For 16 crystals of four elements I give here the band gap, density and volume per atom. The values come from my own calculations with HSE06+D3, run in VASP. The column of mean atomic mass needs no calculation, since the formula fixes it.

```
crystal              band gap (eV)  density (g/cm³)  volume per atom (Å³)  mean atomic mass (u)
H4CSN2 (Pmc2_1)              4.593             1.45                 10.90                    10
H4SeCN2 (P2_1/c)             4.902             1.96                 13.05                    15
SnH9C3Br (P2_1/m)            5.692             2.26                 12.80                    17
HC4BrN (P-1)                 2.281             2.38                 14.22                    20
Mg2Sc2Te2S3 (P-3m1)          2.427             3.46                 26.09                    54
Mg2Ga2Te2S3 (P-3m1)          2.111             4.17                 23.88                    60
Zr2Sn2SeS7 (P3m1)            1.476             4.22                 23.72                    60
In4Sb4Se3S (Cm)              1.454             5.05                 33.29                   101
Hf2Sn2SeS7 (P3m1)            1.518             5.29                 23.48                    75
Sc2Sb2Te3Se3 (Pm)            0.680             5.57                 28.43                    95
In2Bi2Te3S3 (Pm)             0.958             6.43                 29.08                   113
Bi4TeSe3S2 (Cm)              0.812             7.24                 29.02                   126
Bi3SbTe4Se2 (Pm)             0.576             7.33                 32.09                   142
Bi6Te3Se4S2 (Cm)             1.548             7.35                 30.39                   134
Bi4Te3SeS2 (Cm)              0.731             7.35                 30.75                   136
W2TeSe2S (P3m1)              1.125             9.17                 20.67                   114
```

The largest band gap in the table belongs to SnH9C3Br (5.692 eV), the smallest to Bi3SbTe4Se2 (0.576 eV). On the whole, the mean atomic mass is lower where the band gap is larger.

The mean atomic mass of Bi6Te3Se4S2 is higher than that of Sc2Sb2Te3Se3 (134 u against 95 u), even though Bi6Te3Se4S2 has the larger band gap (1.548 eV against 0.680 eV). A mean band gap of 4.367 eV for the 4 crystals that contain carbon stands against a mean of 1.285 eV for all others.